### Results for crystals with the Heusler structure: density of states near the Fermi level, mean nearest-neighbour distance, Fermi velocity and density

Below are 8 crystals with the Heusler structure with their density of states near the Fermi level, mean nearest-neighbour distance, Fermi velocity and density. All values were calculated with rev-vdW-DF2 in VASP 6.6.1.

| crystal | DOS within 0.2 eV of the Fermi level (states/eV per atom) | mean nearest-neighbour distance (Å) | mean Fermi velocity (×10⁵ m/s) | density (g/cm³) |
|---|---|---|---|---|
| TiAlNi2 | 0.9 | 2.5387 | 3.05 | 6.336 |
| FeRu2Sn | 0.6 | 2.6786 | 3.57 | 10.570 |
| LiPd2Sn | 0.4 | 2.7298 | 8.68 | 8.974 |
| TiNi2Sn | 0.7 | 2.6341 | 3.08 | 8.379 |
| CoRu2Sn | 1.7 | 2.6607 | 1.92 | 10.873 |
| TiInNi2 | 0.9 | 2.6338 | 2.85 | 8.266 |
| TiZnNi2 | 0.8 | 2.5269 | 3.43 | 7.708 |
| TiGaNi2 | 0.9 | 2.5336 | 2.85 | 7.791 |

Broadly, the higher the density, the larger the mean nearest-neighbour distance, though the rule is not strict. There are exceptions, such as CoRu2Sn compared with LiPd2Sn. The density is higher for CoRu2Sn, at 10.873 g/cm³ rather than 8.974 g/cm³, and yet the mean nearest-neighbour distance is smaller, at 2.6607 Å rather than 2.7298 Å. The series TiAlNi2 2.5387 Å, TiGaNi2 2.5336 Å, TiInNi2 2.6338 Å shows no consistent trend in mean nearest-neighbour distance down the group.